In the table I have put together the net spin moment per atom and degree of spin polarisation near the Fermi level of 9 crystals of space group Cmmm that contain platinum. I calculated every value myself in FLEUR at the PBE level. Before these calculations, I had relaxed the crystal structures with PBEsol.

```
crystal   net moment per atom (μB)  degree of spin polarisation (%)
Ni3Pt                        0.549                               68
Ni5Pd2Pt                     0.561                               73
Co2Ni5Pt                     0.893                               77
Co2NiPt3                     0.933                               56
Fe2Ni5Pt                     1.182                               59
Fe2NiPt                      1.593                               40
Fe2CoPt                      1.813                               53
Fe4Co5Pt                     1.940                               63
Fe7Pt                        2.295                               10
```

- As far as I can see, the degree of spin polarisation near the Fermi level tends to be lower where the net spin moment per atom is larger, with some exceptions.
- An example that breaks the pattern is Co2Ni5Pt compared with Ni3Pt. Its net spin moment per atom (0.893 μB) is larger than that of Ni3Pt (0.549 μB), and still its degree of spin polarisation near the Fermi level (77 %) is higher than the 68 % of Ni3Pt.
- The degree of spin polarisation near the Fermi level ranges from 10 % for Fe7Pt to 77 % for Co2Ni5Pt.